Computed maximum gap near the Fermi level and maximum atomic spin moment for a set of point defects in crystals that contain oxygen

The data set covers 11 point defects in crystals that contain oxygen. For each of them the maximum gap near the Fermi level and maximum atomic spin moment were calculated in VASP 6.6.1 with HSE06, and the results are listed in the table. The geometries come from an earlier relaxation with PBE and were kept as they were for the present calculations.

```json
[
  {"crystal": "Zr3HfO8", "crystal structure": "P-4m2", "defect": "16.7% Y", "max. gap near the Fermi level (eV)": 5.32, "max. spin moment of an atom (μB)": 0.128},
  {"crystal": "K2CaC2O6", "crystal structure": "R-3m", "defect": "Sr-doped, cell of 44 atoms", "max. gap near the Fermi level (eV)": 4.78, "max. spin moment of an atom (μB)": 0.052},
  {"crystal": "AlGaO3", "crystal structure": "R-3", "defect": "25% Zn", "max. gap near the Fermi level (eV)": 4.35, "max. spin moment of an atom (μB)": 0.133},
  {"crystal": "La2TiZnO6", "crystal structure": "R-3", "defect": "Zn-on-La antisite, cell of 30 atoms", "max. gap near the Fermi level (eV)": 4.19, "max. spin moment of an atom (μB)": 0.089},
  {"crystal": "SnO2", "crystal structure": "–", "defect": "14.3% In, sheet", "max. gap near the Fermi level (eV)": 3.53, "max. spin moment of an atom (μB)": 0.146},
  {"crystal": "HfTi3O8", "crystal structure": "P2/m", "defect": "12.5% F", "max. gap near the Fermi level (eV)": 2.47, "max. spin moment of an atom (μB)": 0.647},
  {"crystal": "Pt3PO4F3", "crystal structure": "R3", "defect": "12.5% N", "max. gap near the Fermi level (eV)": 2.01, "max. spin moment of an atom (μB)": 0.203},
  {"crystal": "CaCu2O2", "crystal structure": "I4_1/amd", "defect": "25% N", "max. gap near the Fermi level (eV)": 1.23, "max. spin moment of an atom (μB)": 0.206},
  {"crystal": "MgZn3O4", "crystal structure": "P3m1", "defect": "Au-doped, cell of 32 atoms", "max. gap near the Fermi level (eV)": 1.13, "max. spin moment of an atom (μB)": 0.352},
  {"crystal": "CrBiO3", "crystal structure": "R32", "defect": "O vacancy (2-fold site), cell of 29 atoms", "max. gap near the Fermi level (eV)": 0.95, "max. spin moment of an atom (μB)": 2.986},
  {"crystal": "NaNbO3", "crystal structure": "R3c", "defect": "16.7% N", "max. gap near the Fermi level (eV)": 0.88, "max. spin moment of an atom (μB)": 0.616}
]
```

The maximum gap near the Fermi level is largest for Zr3HfO8 with 16.7% Y, with 5.32 eV, and smallest for NaNbO3 with 16.7% N, with 0.88 eV. In general, the maximum atomic spin moment runs against the maximum gap near the Fermi level: where the maximum gap near the Fermi level is larger, the maximum atomic spin moment is usually smaller. One departure from this trend is HfTi3O8 with 12.5% F: its maximum gap near the Fermi level of 2.47 eV is larger than that of CaCu2O2 with 25% N (1.23 eV), yet its maximum atomic spin moment, 0.647 μB, is larger than the 0.206 μB of CaCu2O2 with 25% N.